**Crystals that contain oxygen: Young's modulus and elastic constant C33**

Calculations with SevenNet-0 in SevenNet 0.13.0 were carried out for 12 crystals that contain oxygen. The table lists the resulting Young's modulus and elastic constant C33.

```
crystal    structure  Young's modulus (GPa)  C33 (GPa)
RbHgCO3F       P-6m2                   40.2         66
Al2Tl2SO3       R-3m                   62.6         95
In3AsO6           R3                   66.8        108
CdPbO3           R-3                   91.8        127
Mn2CuO3       I4/mmm                   92.2        129
LiZr2BiO6         R3                  111.9        138
BaHfO2F2         R3m                   75.8        187
LiNbO3          R-3c                  183.2        207
MgTiO3           R3c                  169.1        235
Sr2ZrMnO6     P4/mmm                  192.5        272
Sr2TiNbO6     P4/mmm                  204.6        288
Al2O3            R-3                  294.4        319
```

The Young's modulus was highest for Al2O3 (294.4 GPa) and lowest for RbHgCO3F (40.2 GPa). In most cases, the crystals with the higher Young's modulus also showed the higher elastic constant C33. Mn2CuO3 and BaHfO2F2 went against this trend. Mn2CuO3 had the higher Young's modulus of the two (92.2 GPa against 75.8 GPa), yet its elastic constant C33 was lower: 129 GPa against 187 GPa.